Computed electronic permittivity and static permittivity of selected crystals that contain oxygen

This table collects calculated electronic permittivity and static permittivity for 6 crystals that contain oxygen. The calculations were carried out in Quantum ESPRESSO with PBE.

```
crystal,electronic relative permittivity,static relative permittivity
SiO2 (P4_12_12),2.23,4.1
RbClO3 (R3m),2.28,5.6
KClO3 (R3m),2.30,5.8
CsClO3 (R3m),2.37,6.6
CaCO3 (Ama2),2.72,8.6
AgNO3 (R3m),3.27,10.8
```

The static permittivity is highest for AgNO3, at 10.8, and lowest for SiO2, at 4.1. Ranking by static permittivity and ranking by electronic permittivity produce the same sequence of crystals. Going down the group in the series KClO3 5.8, RbClO3 5.6, CsClO3 6.6, the static permittivity goes up at some steps and down at others.